### Calculated density of states near the Fermi level and work function of films with (001) faces

Listed below are 11 films with (001) faces together with their density of states near the Fermi level and work function, as calculated in SIESTA at the LDA level. We take the structures as relaxed with PBEsol, a separate method from the one behind the tabulated values.

```
crystal,crystal structure,film,DOS within 0.2 eV of the Fermi level (states/eV per atom),work function (eV)
Ti2NbN3(001),I4/mmm,19.2 Å,0.43,3.428
Nb5Te4(001),I4/m,3.6 Å,0.78,4.064
MgAl2Cu(001),Cmcm,3.6 Å,0.82,3.974
Ir(001),fcc,5.8 Å,1.15,5.476
ZrTa2C3(001),I4/mmm,20.3 Å,0.34,3.787
ZrN(001),rock salt,13.7 Å,0.29,2.426
MnAlGe(001),P4/nmm,5.8 Å,0.55,4.605
MoSi2(001),I4/mmm,11.7 Å,0.34,4.542
CuAu2(001),C2/c,6.8 Å,0.26,5.544
NiSi(001),P2_13,8.9 Å,0.32,4.853
MoGe2(001),Pnma,8.5 Å,0.49,3.987
```

Of the crystals listed, Ir(001) has the highest density of states near the Fermi level (1.15 states/eV per atom) and CuAu2(001) the lowest (0.26 states/eV per atom). Knowing the work function of a crystal here tells us little about its density of states near the Fermi level. With work functions of 5.476 eV and 5.544 eV, Ir(001) and CuAu2(001) are close in this respect, yet the density of states near the Fermi level is 1.15 states/eV per atom for the one and 0.26 states/eV per atom for the other.